For 15 crystals of three elements, the table reports the formation energy, density and volume per atom as calculated with SCAN in GPAW 26.7.0.

| crystal | structure | formation energy (eV/atom) | density (g/cm³) | volume per atom (Å³) |
|---|---|---|---|---|
| TiAl4Cu | I4/mmm | -0.0504 | 3.31 | 18.4 |
| NaSrSb | half-Heusler | -0.8962 | 3.49 | 36.8 |
| SrLi2Ga2 | I4/mmm | -0.3298 | 3.64 | 22.0 |
| Al2SbAs | P3m1 | -0.3651 | 4.02 | 25.9 |
| Y2Se2S | P-6m2 | -1.9910 | 4.12 | 29.6 |
| Cs2BrCl | P4/mmm | -2.1966 | 4.23 | 37.4 |
| CsScBr3 | cubic perovskite | -1.9619 | 4.33 | 32.0 |
| AlCuSe2 | I-42d | -0.7216 | 4.79 | 21.5 |
| Zn2TeSe | P3m1 | -0.6006 | 5.56 | 25.2 |
| FeMoP2 | P-3m1 | -0.4277 | 6.83 | 13.0 |
| Y3TlC | Pm-3m | -0.7495 | 6.86 | 23.4 |
| LaSnPb2 | P4/mmm | -0.6319 | 9.63 | 29.0 |
| Nb6IrSn | Pm-3 | -0.3708 | 10.27 | 17.6 |
| NbGaPt | half-Heusler | -0.9357 | 11.14 | 17.8 |
| Ru4SiPb3 | R3 | 0.3085 | 12.55 | 17.4 |

- Crystals with a larger volume per atom tend to have a lower formation energy, though not in every case.
- Al2SbAs runs against this trend. Its volume per atom is larger than that of NbGaPt (25.9 Å³ against 17.8 Å³), yet its formation energy is higher (-0.3651 eV/atom against -0.9357 eV/atom).
- Likewise, TiAl4Cu has a larger volume per atom than FeMoP2 (18.4 Å³ against 13.0 Å³) and still a higher formation energy (-0.0504 eV/atom against -0.4277 eV/atom).
- Of all entries, Ru4SiPb3 has the highest formation energy (0.3085 eV/atom) and Cs2BrCl the lowest formation energy (-2.1966 eV/atom).